Calculations with PBE, run in the unnamed code, supply the net spin moment per atom and density of the 9 crystals that contain oxygen in the table.

\begin{tabular}{lrrr}
\hline
crystal & structure & net moment per atom (μB) & density (g/cm³) \\
\hline
FeH4Cl2O2 & C2/m & 0.44 & 2.20 \\
Y2ScTiO6 & I4/m & 0.08 & 5.06 \\
LiLaVO4 & P4/nmm & 0.11 & 5.15 \\
GeFe2O4 & spinel & 1.14 & 5.46 \\
V3WO8 & Cmmm & 0.41 & 6.14 \\
CoNiO3 & R3c & 0.20 & 6.17 \\
BaCaRu2O6 & Imm2 & 0.39 & 6.31 \\
Ba2NbRuO6 & Fm-3m & 0.10 & 6.94 \\
MnHg2ReO6 & Fm-3m & 0.40 & 9.91 \\
\hline
\end{tabular}

We find no clear connection between the density and the net spin moment per atom among these crystals. The density ranges from 2.20 g/cm³ for FeH4Cl2O2 to 9.91 g/cm³ for MnHg2ReO6.